# Crystals that contain zirconium: density and mean nearest-neighbour distance

For 7 crystals that contain zirconium we ran PET-MAD-S 1.6 calculations in UPET 0.3.1. The table shows the resulting density and mean nearest-neighbour distance.

```json
[
  {"crystal": "Zr3Hf4C3N4", "structure": "I4mm", "density (g/cm³)": 10.479, "mean nearest-neighbour distance (Å)": 2.280},
  {"crystal": "Zr2HfCN2", "structure": "P-3m1", "density (g/cm³)": 8.971, "mean nearest-neighbour distance (Å)": 2.270},
  {"crystal": "ZrInN2", "structure": "P4/nmm", "density (g/cm³)": 7.795, "mean nearest-neighbour distance (Å)": 2.287},
  {"crystal": "Zr3N2", "structure": "R-3c", "density (g/cm³)": 6.919, "mean nearest-neighbour distance (Å)": 2.261},
  {"crystal": "Zr4Ge3Sn", "structure": "P3m1", "density (g/cm³)": 6.549, "mean nearest-neighbour distance (Å)": 2.702},
  {"crystal": "Zr3Al", "structure": "Cu3Au type", "density (g/cm³)": 5.882, "mean nearest-neighbour distance (Å)": 3.108},
  {"crystal": "BaSrZr2O6", "structure": "Amm2", "density (g/cm³)": 5.749, "mean nearest-neighbour distance (Å)": 2.232}
]
```

Sorting by density does not bring any clear order into mean nearest-neighbour distance for this set. The largest mean nearest-neighbour distance in the table belongs to Zr3Al (3.108 Å). The smallest mean nearest-neighbour distance belongs to BaSrZr2O6 (2.232 Å).